**Numerical experiment: mean nearest-neighbour distance and density of crystals of space group P4mm**

optB86b-vdW calculations in VASP supplied the mean nearest-neighbour distance and density of the 6 crystals of space group P4mm in the following table. Mean atomic masses were obtained from the formulae rather than computed. Calculations of this kind do not show whether all of these crystals can be made, and some of them exist only on paper.

| crystal | mean nearest-neighbour distance (Å) | density (g/cm³) | mean atomic mass (u) |
|---|---|---|---|
| Mn3GaCo3Ge | 2.4501 | 8.6 | 60 |
| AlCu2Ag | 2.5598 | 7.9 | 65 |
| HfPbO3 | 2.1490 | 10.1 | 87 |
| Hf2Si2PI | 2.6778 | 8.2 | 95 |
| Hf2Ge2PI | 2.7407 | 9.2 | 110 |
| Hf2Sn2PI | 2.8684 | 9.3 | 125 |

The mean atomic mass and the mean nearest-neighbour distance broadly go together: crystals whose mean atomic mass is higher mostly have a larger mean nearest-neighbour distance. HfPbO3 and Mn3GaCo3Ge do not fit the pattern. With 87 u, HfPbO3 has a higher mean atomic mass than Mn3GaCo3Ge with 60 u, yet the mean nearest-neighbour distance of HfPbO3 (2.1490 Å) is smaller than that of Mn3GaCo3Ge (2.4501 Å). The mean nearest-neighbour distance ranges from 2.1490 Å for HfPbO3 to 2.8684 Å for Hf2Sn2PI.